# The formation energy, bulk modulus, mean nearest-neighbour distance and shear modulus of crystals of space group Pmm2

The table brings together 13 crystals of space group Pmm2 and their formation energy, bulk modulus, mean nearest-neighbour distance and shear modulus, every figure the result of a calculation with PBEsol, run in the unnamed plane-wave code.

| crystal | formation energy (eV/atom) | bulk modulus (GPa) | mean nearest-neighbour distance (Å) | shear modulus (GPa) |
|---|---|---|---|---|
| AgIrWMo | 0.17 | 281.2 | 2.747 | 127.24 |
| In2CuAg | 0.10 | 77.2 | 2.801 | 15.44 |
| W2SiC | 0.06 | 263.2 | 2.275 | 99.19 |
| AlTlAsP | -0.13 | 63.4 | 2.465 | 31.15 |
| Ta2SiC | -0.21 | 209.7 | 2.342 | 88.99 |
| WMoSiN | -0.23 | 269.9 | 2.255 | 99.47 |
| AlGaSbP | -0.24 | 66.1 | 2.462 | 37.24 |
| Cd3HgTe3S | -0.34 | 44.5 | 2.671 | 14.18 |
| NiIrSi2 | -0.59 | 221.1 | 2.357 | 100.95 |
| Nb3MoN4 | -1.08 | 349.7 | 2.172 | 198.39 |
| HfTa2NbN4 | -1.37 | 323.5 | 2.210 | 214.39 |
| MgTi2PbO6 | -2.60 | 64.7 | 1.925 | 23.23 |
| SrZrTiPbO6 | -2.87 | 126.3 | 2.050 | 38.62 |

A higher formation energy tends to go with a larger mean nearest-neighbour distance in this table. The trend is not without exceptions. The formation energy of W2SiC is higher than that of Cd3HgTe3S, 0.06 eV/atom compared with -0.34 eV/atom, but the mean nearest-neighbour distance of W2SiC is smaller: 2.275 Å against 2.671 Å.